# Computed densities for crystals that contain germanium

Using the unnamed code with PBE+D4, I obtained the densities of 7 crystals that contain germanium, listed in the table below. The mean atomic mass follows from the formula alone and is not a result of the calculations.

| crystal | structure | density (g/cm³) | mean atomic mass (u) |
|---|---|---|---|
| WGe | rock salt | 12.74 | 128.24 |
| PtGe2 | Pnnm | 10.70 | 113.45 |
| HfGe2 | Cmcm | 10.12 | 107.92 |
| CoGe | C2/m | 8.44 | 65.78 |
| NiGe | Pnma | 8.16 | 65.66 |
| ZrGe | Pnma | 7.31 | 81.93 |
| K4HgGe2 | R-3m | 2.92 | 71.75 |

The mean atomic mass and the density mostly rise together in this table: a higher mean atomic mass usually goes with a higher density. This does not hold for ZrGe and CoGe. Although the mean atomic mass of ZrGe is higher (81.93 u compared with 65.78 u), its density of 7.31 g/cm³ is lower than the 8.44 g/cm³ of CoGe. Although the atoms of ZrGe are heavier on average, it is the less dense of the two because they take up more room: 18.6 Å³ per atom against 12.9 Å³ for CoGe.